Here are 10 crystals of two elements together with their Young's modulus, bulk modulus, mean nearest-neighbour distance and minimum direct gap. These values are calculated, not measured: the method is PBE, and the program is the unnamed code.

```
crystal	structure	Young's modulus (GPa)	bulk modulus (GPa)	mean nearest-neighbour distance (Å)	minimum direct gap (eV)
Y2O3	P-3m1	115.6	139.43	2.28	4.426
MgS	rock salt	125.9	74.03	2.61	3.603
MgO	zinc blende	124.8	114.23	2.00	3.482
TiO2	C2/m	164.2	179.27	1.86	2.936
Al2S3	R-3c	135.6	96.06	2.39	2.720
TlBr	rock salt	17.1	16.09	3.39	2.303
LaAs	zinc blende	11.6	41.74	2.95	1.446
In2S3	R-3c	61.7	70.42	2.59	0.457
Si3Ge2	Imm2	137.1	76.96	2.40	0.420
RuSi	P2_13	259.9	206.59	2.39	0.325
```

Of all the crystals listed, RuSi has the highest Young's modulus, 259.9 GPa, while LaAs has the lowest, 11.6 GPa. In most rows, the Young's modulus is higher when the bulk modulus is higher. This is a tendency rather than a strict rule. Compare Y2O3 and Si3Ge2. Y2O3 has the higher bulk modulus, 139.43 GPa against 76.96 GPa. But its Young's modulus, 115.6 GPa, is lower than the 137.1 GPa of Si3Ge2.